We consider 13 crystals of three elements. Their electronic permittivity and minimum direct gap were computed in VASP at the LDA level and are listed below. The structures used here come from an earlier relaxation with PBEsol.

| crystal | structure | electronic relative permittivity | minimum direct gap (eV) |
|---|---|---|---|
| Al5As4P | Imm2 | 9.363 | 1.32 |
| Al3As2P | P3m1 | 9.156 | 2.03 |
| Al2AsP | R3m | 8.932 | 2.11 |
| ScInN2 | P-4m2 | 6.841 | 1.98 |
| ScGaN2 | P-4m2 | 6.585 | 2.79 |
| AlBN2 | P3m1 | 4.874 | 5.14 |
| Si5GeN8 | I-4 | 4.845 | 3.75 |
| Mg2SeS | P-4m2 | 4.469 | 2.62 |
| Cs4Br3Cl | Im-3m | 3.166 | 4.37 |
| Rb4Br3Cl | Im-3m | 2.973 | 3.98 |
| K4Br3Cl | Im-3m | 2.942 | 3.92 |
| Tl2SiF6 | Fm-3m | 2.683 | 4.66 |
| Cs4ZnCl6 | Im-3m | 2.478 | 3.80 |

Among these crystals, the electronic permittivity of Al5As4P is highest, namely 9.363. That of Cs4ZnCl6 is lowest, namely 2.478. The minimum direct gap and the electronic permittivity tend to move in opposite directions. Where the minimum direct gap is larger, the electronic permittivity is mostly lower. Compare AlBN2 and Cs4ZnCl6. The minimum direct gap of AlBN2 is larger, at 5.14 eV against 3.80 eV. Yet its electronic permittivity is higher: 4.874 against 2.478. On average, the electronic permittivity is 9.150 for the 3 crystals that contain phosphorus, and 4.186 for the rest. In the series K4Br3Cl 2.942, Rb4Br3Cl 2.973, Cs4Br3Cl 3.166, one element is replaced by the next one down its group. With each step, the electronic permittivity increases.